Calculated minimum direct gap, ionisation energy, effective hole mass and effective electron mass of single layers

This table brings together the minimum direct gap, ionisation energy, effective hole mass and effective electron mass of 6 single layers. The numbers come from calculations with LDA in GPAW with local orbitals. Before these calculations, all structures had been relaxed with rev-vdW-DF2.

| crystal | minimum direct gap (eV) | ionisation energy (eV) | hole mass (mₑ) | electron mass (mₑ) |
|---|---|---|---|---|
| BiIO | 1.8 | 6.38 | 0.48 | 0.175 |
| BN | 4.5 | 6.06 | 0.62 | 0.816 |
| Al2InTlBr8 | 2.3 | 6.00 | 0.65 | 0.583 |
| GeSnS2 | 1.4 | 5.10 | 0.44 | 0.243 |
| Ge4TeSeS2 | 1.1 | 4.78 | 0.40 | 0.207 |
| Pb2TeSe | 0.9 | 4.55 | 0.13 | 0.146 |

- BN stands out with the largest minimum direct gap in the table (4.5 eV), and Pb2TeSe has the smallest minimum direct gap (0.9 eV).
- As a rule, though not without exceptions, a crystal with a larger effective hole mass in this table also has a larger minimum direct gap.
- An exception to this trend shows up with Al2InTlBr8 and BN. Although Al2InTlBr8 has the larger effective hole mass of the two (0.65 mₑ against 0.62 mₑ), its minimum direct gap is smaller, at 2.3 eV against 4.5 eV.